Recorded below are the substitution energy and distance to the site's neighbours of 9 oxygen-doped crystals that contain nitrogen. Every value was calculated with PBE using Quantum ESPRESSO.

```
crystal	crystal structure	defect	substitution energy (eV)	mean distance to neighbours (Å)
YSc4N5	R-3m	O-doped, cell of 30 atoms	-3.20	2.33
Sc3InN4	Fmmm	O-doped, cell of 32 atoms	-2.74	2.33
GaInN2	R3m	O-doped, cell of 28 atoms	-2.28	2.15
ZrTiN2	P4/mmm	O-doped, cell of 32 atoms	-1.59	2.31
Zr2AlN	P6_3/mmc	O-doped, cell of 32 atoms	-1.18	2.30
NbN	WC type	O-doped, +1.5% biaxial strain in the (0001) plane, cell of 36 atoms	-1.08	2.27
MoN	WC type	O-doped, cell of 36 atoms	-0.46	2.29
TaN	NiAs type	O-doped, cell of 36 atoms	-0.38	2.26
Si2GeN4	Pm	O-doped, cell of 28 atoms	-0.09	1.89
```

The substitution energy and the distance to the site's neighbours broadly run against each other: crystals whose substitution energy is higher mostly have a smaller distance to the site's neighbours. A departure from this is found for O-doped MoN and O-doped GaInN2. Although the substitution energy of O-doped MoN is higher (-0.46 eV versus -2.28 eV), its distance to the site's neighbours is larger (2.29 Å versus 2.15 Å). All defects are taken as neutral, with energies given for exchange of atoms with the pure elements.